Calculated values of densities for crystals of space group P4/mmm that contain nitrogen

Calculations with PBE in Quantum ESPRESSO supply the densities of 20 crystals of space group P4/mmm that contain nitrogen, and the table collects the results. Unlike the other columns, the mean atomic mass is not computed from the calculations. It is fixed by the formula alone.

```
crystal    density (g/cm³)  mean atomic mass (u)
K5I2N                 2.56                    58
K2CaIN                2.74                    52
Ti2PN                 4.61                    35
YAlN2                 4.88                    36
Ti4CN3                5.24                    31
LaScN2                5.69                    53
ScZrN2                5.79                    41
LaYN2                 6.32                    64
TiNbN2                6.84                    42
ZrNbN2                7.70                    53
Nb2CN                 7.96                    53
Zr2HfTiN4             8.39                    58
LuYN2                 8.64                    73
LaLuN2                8.77                    85
Cu6PdRuN2             8.78                    62
InBiN2                9.56                    88
HfVCN                 9.84                    64
Cu2Hg2N              10.12                   108
TiTaN2               10.43                    64
HfNbN2               11.04                    75
```

Crystals with a higher density tend to have a higher mean atomic mass as well, although this is a tendency rather than a strict rule. Compare ScZrN2 with K5I2N: ScZrN2 has the higher density, 5.79 g/cm³ against 2.56 g/cm³, while its mean atomic mass of 41 u is lower than the 58 u of K5I2N. K5I2N is the less dense of the two even though its atoms are heavier. The reason is that they take up more room, with a volume per atom of 37.63 Å³ against 11.77 Å³ for ScZrN2. Since density is the mean atomic mass divided by the volume per atom, the extra volume more than cancels the extra mass. The same reversal appears when TiTaN2 is compared with LaLuN2. The density of TiTaN2, 10.43 g/cm³, is higher than that of LaLuN2, 8.77 g/cm³, whereas the mean atomic mass of TiTaN2 is lower, at 64 u against 85 u. Comparing LaLuN2 with TiTaN2, we find that LaLuN2 is less dense even though its atoms are heavier on average. Its atoms simply take up more room, at 16.18 Å³ against 10.22 Å³, and since density is the mean atomic mass over the volume per atom, this difference in volume outweighs the difference in mass. Going down a group for one element while keeping the rest fixed, as in TiNbN2 6.84 g/cm³, ZrNbN2 7.70 g/cm³, HfNbN2 11.04 g/cm³, the density increases steadily.

Volumes calculated with PBE tend to come out slightly larger than measured values, which makes the densities slightly too low.